# Crystals of space group P-43m: calculated formation energy and isotopically pure lattice thermal conductivity at 300 K

The table lists the formation energy and isotopically pure lattice thermal conductivity at 300 K of 8 crystals of space group P-43m, as calculated with PBEsol in VASP.

```
crystal   formation energy (eV/atom)  lattice thermal conductivity at 300 K, single isotopes (W/(m K))
AlB3P4                         -0.21                                                             94.08
Al3BAs4                        -0.20                                                             61.62
Ga4AsP3                        -0.38                                                             45.51
Al4SbP3                        -0.40                                                             32.88
Ga3InSb4                       -0.10                                                             14.57
VCu3Se4                        -0.46                                                              7.50
NbCu3Se4                       -0.49                                                              6.19
Cd4TeSe3                       -0.50                                                              5.29
```

The highest formation energy in the table is found for Ga3InSb4 (-0.10 eV/atom), the lowest for Cd4TeSe3 (-0.50 eV/atom). A tendency is seen for the isotopically pure lattice thermal conductivity at 300 K to rise with the formation energy: a higher formation energy mostly goes with a higher isotopically pure lattice thermal conductivity at 300 K. This tendency is not followed by Ga3InSb4 and AlB3P4. Although Ga3InSb4 has the higher formation energy (-0.10 eV/atom, compared with -0.21 eV/atom for AlB3P4), its isotopically pure lattice thermal conductivity at 300 K of 14.57 W/(m K) is lower than the 94.08 W/(m K) of AlB3P4. The mean formation energy is -0.48 eV/atom for the 3 crystals that contain selenium and -0.26 eV/atom for all others.